# Calculated effective electron mass and mean nearest-neighbour distance for crystals that contain sodium

For 11 crystals that contain sodium, the effective electron mass and mean nearest-neighbour distance were calculated with r2SCAN+rVV10, using VASP 6.6.1, and are collected in the following table.

\begin{tabular}{lrr}
\hline
crystal & electron mass (mₑ) & mean nearest-neighbour distance (Å) \\
\hline
Na2Cu2TeSe (P4mm) & 0.131 & 2.7167 \\
NaLaSn2O6 (P4/mmm) & 0.249 & 2.1679 \\
Na2AlGaS4 (I-4) & 0.312 & 2.3796 \\
NaScSn2O6 (P4/mmm) & 0.354 & 2.1388 \\
Na2Se3 (Cmc2\_1) & 0.394 & 2.6550 \\
Na3SbO4 (P-43n) & 0.421 & 2.0490 \\
NaMgBO3 (C2/c) & 0.467 & 1.6755 \\
NaSn2BiO6 (P4/mmm) & 0.481 & 2.1614 \\
CsNaTa2O6 (Amm2) & 0.506 & 2.0888 \\
Na2NbSbO6 (R-3) & 0.540 & 2.0441 \\
NaCNO (Cm) & 0.632 & 1.4931 \\
\hline
\end{tabular}

Of all crystals listed, Na2Cu2TeSe has the largest mean nearest-neighbour distance, at 2.7167 Å, and NaCNO the smallest, at 1.4931 Å. The effective electron mass and the mean nearest-neighbour distance broadly run in opposite directions: the crystals with a larger effective electron mass mostly have a smaller mean nearest-neighbour distance.

This does not hold for Na2Se3 and NaLaSn2O6. The effective electron mass of Na2Se3 is larger (0.394 mₑ against 0.249 mₑ), but its mean nearest-neighbour distance is larger, at 2.6550 Å against 2.1679 Å. A further exception is found for NaSn2BiO6 and Na3SbO4: NaSn2BiO6 has the larger effective electron mass (0.481 mₑ against 0.421 mₑ), yet its mean nearest-neighbour distance is larger than that of Na3SbO4 (2.1614 Å against 2.0490 Å).